Calculated values of the band gaps for 16 crystals that contain germanium are collected in the table. The calculations used HSEsol in the unnamed plane-wave code. Before these calculations, the structures had been relaxed with another method, PBE. One column is not a calculated result: the mean atomic mass, which is fixed by the formula.

\begin{tabular}{lrrr}
\hline
crystal & structure & band gap (eV) & mean atomic mass (u) \\
\hline
MgGeO3 & R-3 & 5.4 & 29 \\
Zr3GeO8 & C222 & 5.2 & 40 \\
Mg2GeSnO6 & R3 & 4.6 & 34 \\
MgZnGe2O6 & R3 & 4.5 & 33 \\
Si2GeSnO8 & Cmmm & 4.0 & 31 \\
ZnGeO3 & C2/m & 3.0 & 37 \\
TiGeO4 & Cmmm & 2.7 & 31 \\
Zr2HfGeO8 & Pmm2 & 2.2 & 47 \\
ZnCdGe2O4 & Cm & 1.8 & 48 \\
Zn2Ge2AsP3 & C2 & 1.6 & 55 \\
Hf3GeO8 & P4/mmm & 1.1 & 61 \\
SiGe & R-3m & 0.9 & 50 \\
SiGe3 & C2/m & 0.7 & 61 \\
TiGe & zinc blende & 0.7 & 60 \\
SiGe6Sn5 & P31m & 0.0 & 88 \\
Y5Si3Ge & P6\_3/mcm & 0.0 & 67 \\
\hline
\end{tabular}

Grouping the crystals helps here: the 3 that contain magnesium have a mean band gap of 4.8 eV, the rest a mean of 1.8 eV. A larger band gap mostly goes with a lower mean atomic mass in this table. Against this tendency, Zr3GeO8 has a larger band gap than TiGeO4 (5.2 eV against 2.7 eV) and still a higher mean atomic mass (40 u against 31 u).